The table lists gap between filled and empty levels and maximum shift of a host atom for 6 point defects in crystals that contain hafnium, calculated at the PBEsol level with GPAW 26.7.0.

| crystal | crystal structure | defect | gap between filled and empty levels (eV) | max. shift of a host atom (Å) |
|---|---|---|---|---|
| Zr2HfS6 | P-3m1 | Zr-on-Hf antisite, cell of 36 atoms | 0.0 | 0.016 |
| Hf3Si3P8 | C2 | P-on-Si antisite (4-fold site), cell of 28 atoms | 0.0 | 0.119 |
| HfPdSi | Pnma | Hf vacancy, cell of 23 atoms | 0.0 | 0.105 |
| ZrHfO4 | P-4m2 | Zr interstitial, cell of 25 atoms | 1.1 | 0.209 |
| Hf2Sn2SeS7 | Cm | Sn-on-Hf antisite, cell of 24 atoms | 0.3 | 0.208 |
| ZrHf2GeO8 | I-42m | Hf interstitial, cell of 25 atoms | 0.7 | 0.570 |

Averaged over the 3 crystals that contain zirconium, the gap between filled and empty levels is 0.6 eV, compared with 0.1 eV for the rest. A larger gap between filled and empty levels generally goes with a larger maximum shift of a host atom across these crystals. Compare the Zr interstitial in ZrHfO4 with the Hf interstitial in ZrHf2GeO8: the gap between filled and empty levels is 1.1 eV against 0.7 eV, while the maximum shift of a host atom is 0.209 Å against 0.570 Å, so the maximum shift of a host atom of the Zr interstitial in ZrHfO4 is smaller despite its larger gap between filled and empty levels.